# Density and volume per atom of crystals that contain palladium: calculated values

Calculations with MACE-MPA-0 in MACE were made for 19 crystals that contain palladium, and the density and volume per atom obtained from them are listed below. The mean atomic mass was derived from the formula of each crystal rather than from the calculations.

```
crystal,structure,density (g/cm³),volume per atom (Å³),mean atomic mass (u)
Ni6PdPtSi8,Pm,7.09,12.848,54.9
NiPdSi2,P2_1/m,6.86,13.390,55.3
Co4NiPdPt2O8,C2/m,8.87,10.752,57.4
RbLaPdO3,Imm2,6.38,16.421,63.1
PdSi,Pmmn,7.83,14.268,67.3
MnFeNiPd,Pmmm,8.70,13.162,69.0
Cu3Pd,P6_3/mmc,9.56,12.895,74.3
Co2Pd,I4/mcm,9.07,13.687,74.8
V6PdPt,Pm-3,9.10,13.847,75.9
CoPd,P-3m1,10.30,13.335,82.7
CoPd,R-3m,10.20,13.457,82.7
NiPd3Ge4,Cc,8.77,15.825,83.6
AlPd8,I4/mmm,10.66,15.203,97.6
Pd8PI,P-4,10.07,16.639,100.9
ZrPdSn,half-Heusler,8.05,21.758,105.5
Cs2Pd2PtSe4,Fmmm,5.98,30.558,110.0
PdSb2,C2/c,7.46,25.960,116.6
Pd3Ir,P2_1/m,14.12,15.035,127.9
Au2PdSn,P-6m2,11.78,21.819,154.8
```

The values of the volume per atom spanned the range between Co4NiPdPt2O8, with 10.752 Å³, and Cs2Pd2PtSe4, with 30.558 Å³. As a tendency, the volume per atom increased along with the mean atomic mass across the table. This did not hold for CoPd (P-3m1) and RbLaPdO3. The mean atomic mass of CoPd (P-3m1) was higher (82.7 u against 63.1 u), while its volume per atom was smaller (13.335 Å³ against 16.421 Å³).